## Formation energy and density of states near the Fermi level for a set of crystals of space group P4/m

Using VASP at the PBEsol level, we obtained the formation energy and density of states near the Fermi level of 7 crystals of space group P4/m, as listed below. Only the mean atomic mass is derived from the formula, not from the calculations.

```
crystal    formation energy (eV/atom)  DOS within 0.2 eV of the Fermi level (states/eV per atom)  mean atomic mass (u)
CrReTe6                         0.320                                                        0.9                125.48
CrReSe6                         0.055                                                        0.6                 89.00
CrReS6                         -0.197                                                        0.5                 53.82
Li2NbVSe6                      -0.639                                                        0.4                 63.16
Sr2HfNbO6                      -3.208                                                        0.3                 54.26
Al5Rh4Ru                       -1.040                                                        0.2                 64.76
SrZrB4C4                       -0.297                                                        0.1                 27.01
```

Among the crystals listed, the highest formation energy is found for CrReTe6, at 0.320 eV/atom, while Sr2HfNbO6 has the lowest, at -3.208 eV/atom. Crystals with a higher density of states near the Fermi level tend to have a higher formation energy as well. For Sr2HfNbO6 and SrZrB4C4, the trend does not hold: the density of states near the Fermi level is 0.3 states/eV per atom for Sr2HfNbO6 and 0.1 states/eV per atom for SrZrB4C4, whereas the formation energy is -3.208 eV/atom and -0.297 eV/atom, respectively, so the formation energy of Sr2HfNbO6 is lower.

Whether each of these crystals can actually be made is not established by such calculations. Some are known only on paper.